**Elastic constant C11, Young's modulus, elastic constant C13 and elastic constant C12 for a set of crystals of space group P3m1**

Here we give the elastic constant C11, Young's modulus, elastic constant C13 and elastic constant C12 of 10 crystals of space group P3m1. The values come from r2SCAN+D3(BJ) calculations in VASP 6.6.1.

| crystal | C11 (GPa) | Young's modulus (GPa) | C13 (GPa) | C12 (GPa) |
|---|---|---|---|---|
| Al4TeSe2S | 97.94 | 46.35 | 8.56 | 26 |
| AlSnPS | 117.25 | 52.97 | 13.66 | 30 |
| ZrSeS | 129.72 | 60.40 | 8.81 | 27 |
| TiSeS | 135.29 | 68.85 | 11.83 | 30 |
| HfSeS | 140.80 | 63.08 | 8.29 | 27 |
| AlGaInAs3 | 127.74 | 99.50 | 36.17 | 44 |
| Mg2AsCl | 88.28 | 35.05 | 24.03 | 40 |
| HfSnS4 | 144.74 | 58.36 | 9.41 | 33 |
| GaInSb2 | 84.01 | 65.84 | 23.36 | 34 |
| Ga4TeSeS2 | 105.53 | 50.00 | 9.79 | 28 |

The elastic constant C13 and the elastic constant C12 tend to rise together. A higher elastic constant C13 usually comes with a higher elastic constant C12. Compare AlSnPS and HfSnS4: elastic constant C13 13.66 GPa and 9.41 GPa, elastic constant C12 30 GPa and 33 GPa. Here the crystal with the higher elastic constant C13 has the lower elastic constant C12, against the trend.